**Crystals that contain indium compared by density and maximum atomic spin moment**

Calculations with PBEsol, run in the unnamed code, provide the density and maximum atomic spin moment of the 6 crystals that contain indium in the table below.

| crystal | structure | density (g/cm³) | max. spin moment of an atom (μB) |
|---|---|---|---|
| InFe3Co3Ir | Pmmm | 10.8 | 2.87 |
| In2Co3Pd3Bi2 | Pmm2 | 10.7 | 1.32 |
| InFeAgPd | F-43m | 10.0 | 3.02 |
| AlInFe2Co4 | R-3m | 8.5 | 2.73 |
| Eu6InAg | P-6m2 | 7.7 | 7.05 |
| Eu6InCd | P-6m2 | 7.6 | 7.01 |

The density ranges from 7.6 g/cm³ for Eu6InCd to 10.8 g/cm³ for InFe3Co3Ir. As a rule, the maximum atomic spin moment is smaller where the density is higher. InFe3Co3Ir runs against this tendency: its density is higher than that of In2Co3Pd3Bi2 (10.8 g/cm³ against 10.7 g/cm³), yet its maximum atomic spin moment is larger (2.87 μB against 1.32 μB). The 3 crystals that contain cobalt have a mean density of 10.0 g/cm³, the others a mean of 8.4 g/cm³.